The table lists 9 crystals of space group R-3m that contain selenium with their lattice parameter a, minimum direct gap and density. All values were calculated with r2SCAN+rVV10 in VASP.

```json
[
  {"crystal": "NaAsSe2", "a (Å)": 3.896, "minimum direct gap (eV)": 1.52, "density (g/cm³)": 4.68},
  {"crystal": "Bi2Se2S", "a (Å)": 4.097, "minimum direct gap (eV)": 0.57, "density (g/cm³)": 7.20},
  {"crystal": "LiYSe2", "a (Å)": 4.046, "minimum direct gap (eV)": 3.10, "density (g/cm³)": 4.61},
  {"crystal": "Sb2Te2Se", "a (Å)": 4.203, "minimum direct gap (eV)": 0.15, "density (g/cm³)": 6.18},
  {"crystal": "TlBiSe2", "a (Å)": 4.255, "minimum direct gap (eV)": 0.35, "density (g/cm³)": 8.03},
  {"crystal": "As2Te2Se", "a (Å)": 3.957, "minimum direct gap (eV)": 0.65, "density (g/cm³)": 6.02},
  {"crystal": "Bi2Te2Se", "a (Å)": 4.309, "minimum direct gap (eV)": 0.50, "density (g/cm³)": 7.55},
  {"crystal": "Ge2Pb3Se5", "a (Å)": 4.174, "minimum direct gap (eV)": 0.30, "density (g/cm³)": 7.42},
  {"crystal": "BSe", "a (Å)": 3.257, "minimum direct gap (eV)": 3.25, "density (g/cm³)": 4.58}
]
```

Crystals with a larger minimum direct gap mostly have a smaller lattice parameter a. Bi2Te2Se and Sb2Te2Se break the tendency. With 0.50 eV, Bi2Te2Se has a larger minimum direct gap than Sb2Te2Se, which has 0.15 eV. Yet the lattice parameter a of Bi2Te2Se, 4.309 Å, is larger than that of Sb2Te2Se, 4.203 Å. Down the group, the minimum direct gap changes direction along the way: As2Te2Se 0.65 eV, Sb2Te2Se 0.15 eV, Bi2Te2Se 0.50 eV.